The table below lists the minimum direct gaps of 10 crystals that contain germanium, which we calculate with HSE06@PBE in GPAW 26.7.0. We relax the crystal structures with PBEsol before these calculations. Unlike the other values, the mean atomic mass follows directly from the formula.

```
crystal     structure  mean atomic mass (u)  minimum direct gap (eV)
Si3GeO8          Cmmm                  23.7                    5.929
MgGeO3           C2/c                  29.0                    4.642
Zr2SiGeO8        Cmmm                  34.3                    3.200
Y2Ge2O7          C2/m                  39.6                    5.906
BaGe3SnO9       P-6c2                  44.1                    4.924
Hf2SiGeO8          Pm                  48.8                    4.469
Na2In2GeS6         Cc                  49.1                    3.363
WGe2O5           C2/m                  51.1                    4.076
In2Cd3GeO8         Cm                  54.8                    1.946
MgGeSb2        Pna2_1                  85.1                    0.984
```

In most cases, a larger minimum direct gap goes together with a lower mean atomic mass. The tendency does not hold for Hf2SiGeO8 and Zr2SiGeO8. With 4.469 eV against 3.200 eV, Hf2SiGeO8 has the larger minimum direct gap, yet its mean atomic mass (48.8 u) is higher than that of Zr2SiGeO8 (34.3 u).